### Table of density of states near the Fermi level and work function for films that contain strontium

In this experiment 6 films that contain strontium were calculated with r2SCAN+D3(BJ) in VASP, and their density of states near the Fermi level and work function are set out below. No relaxation was performed at this stage. The structures had already been relaxed with PBEsol.

| crystal | crystal structure | film | DOS within 0.2 eV of the Fermi level (states/eV per atom) | work function (eV) |
|---|---|---|---|---|
| Sr4AuHgC2(001) | – | 10 Å, Hg at the surface | 1.04 | 2.8 |
| Sr2N(11-20) | R-3m | 9.5 Å | 0.35 | 2.2 |
| SrZn2N2(110) | P2/m | 5.1 Å | 0.06 | 2.8 |
| Sr4AuAsC2(001) | – | 10 Å, As at the surface | 0.92 | 2.7 |
| Sr5Si8Ge2(001) | – | 8 Å, Ge at the surface | 0.61 | 3.7 |
| Sr2AuC(001) | – | 10 Å, Au at the surface | 0.86 | 2.8 |

No clear relation between the density of states near the Fermi level and the work function appears in this table.